## Maximum atomic spin moment and density of states near the Fermi level computed for a set of manganese-doped crystals

We report the maximum atomic spin moment and density of states near the Fermi level of 8 manganese-doped crystals. All values were computed with PBEsol in GPAW.

```
crystal     crystal structure                      defect  max. spin moment of an atom (μB)  DOS within 0.4 eV of the Fermi level (states/eV per atom)
MoSiGe                   I4mm  Mn-doped, cell of 27 atoms                             0.557                                                        0.2
Ti2NbMoSi4               Pmm2  Mn-doped, cell of 32 atoms                             1.746                                                        0.6
ZrFe2             cubic Laves  Mn-doped, cell of 24 atoms                             1.751                                                        0.9
TiTa2C3                I4/mmm  Mn-doped, cell of 30 atoms                             1.871                                                        0.3
Si                   I4_1/amd  Mn-doped, cell of 32 atoms                             2.266                                                        0.4
Fe2PtRu                P4/mmm  Mn-doped, cell of 32 atoms                             2.823                                                        1.0
Ge3Sn                    P3m1  Mn-doped, cell of 36 atoms                             3.227                                                        0.2
ZrTiN2                 P4/mmm  Mn-doped, cell of 32 atoms                             3.721                                                        0.4
```

No systematic dependence of the density of states near the Fermi level on the maximum atomic spin moment appears in these data.